## Density and volume per atom of crystals of two elements

For this exercise we take 10 crystals of two elements and tabulate their density and volume per atom, values that were calculated with PBEsol using ABINIT. Unlike the other columns, the mean atomic mass needs no calculation of this kind, since it follows from the formula.

| crystal | structure | mean atomic mass (u) | density (g/cm³) | volume per atom (Å³) |
|---|---|---|---|---|
| GaAs | Imm2 | 72 | 6.6 | 18.30 |
| HfC | rock salt | 95 | 12.9 | 12.25 |
| BaSi2 | CdI2 type | 64 | 4.4 | 24.53 |
| Ni3Si | Cu3Au type | 51 | 8.2 | 10.37 |
| NiTe2 | CdI2 type | 105 | 8.0 | 21.81 |
| SnS | rock salt | 75 | 5.3 | 23.51 |
| Ti2C | R-3m | 36 | 4.6 | 12.84 |
| MgB2 | P6/mmm | 15 | 2.7 | 9.49 |
| ZrS2 | CdI2 type | 52 | 3.8 | 22.43 |
| TlBi2 | P6/mmm | 207 | 11.2 | 30.88 |

As a rule, though not without exceptions, a higher density goes together with a higher mean atomic mass in this table. Ni3Si and SnS go against this tendency. Ni3Si has the higher density (8.2 g/cm³ against 5.3 g/cm³), yet its mean atomic mass is lower: 51 u against 75 u. Although the atoms of SnS are heavier, it is the less dense of the two, because those atoms take up more room: the volume per atom is 23.51 Å³ for SnS, against 10.37 Å³ for Ni3Si. Since density is mean atomic mass divided by volume per atom, the larger volume outweighs the larger mass. Of all the crystals in the table, HfC has the highest density, 12.9 g/cm³, and MgB2 the lowest, 2.7 g/cm³.